### Crystals of space group P-62m: density and volume per atom

We report the density and volume per atom of 18 crystals of space group P-62m. The values were obtained from PBE calculations in the unnamed plane-wave code.

```
crystal	density (g/cm³)	volume per atom (Å³)
FePt2	16.78	14.7
Si2C	3.44	11.0
Be4Se3	2.90	22.3
B3N2	2.26	8.9
Br	3.02	44.0
Cd4O3	5.11	23.1
Mo4C3	8.31	12.0
Zr2Ta3O2	7.80	23.0
Zn3BiO	6.56	21.3
Zr3ZnN2	6.38	15.9
Ti3Al	3.23	21.9
TaN	14.05	11.5
Ti3NO2	5.36	9.8
Co2W	13.49	12.4
MoSe3	4.74	29.1
Bi2Te5	7.51	33.4
Y3TaF2	5.54	24.2
PdGe3	7.28	18.5
```

Br shows the largest volume per atom, 44.0 Å³. At the other end, B3N2 has the smallest volume per atom, 8.9 Å³. The data give no clear sign that the density depends on the volume per atom. The density of a crystal is its mean atomic mass divided by its volume per atom. When the mass is given in u and the volume in Å³, a factor of 1.6605 converts the result to g/cm³. Separating the 4 crystals that contain nitrogen from the rest gives mean volume per atom values of 11.5 Å³ and 22.2 Å³, respectively.

PBE tends to give slightly too large volumes. This makes the calculated densities slightly too low.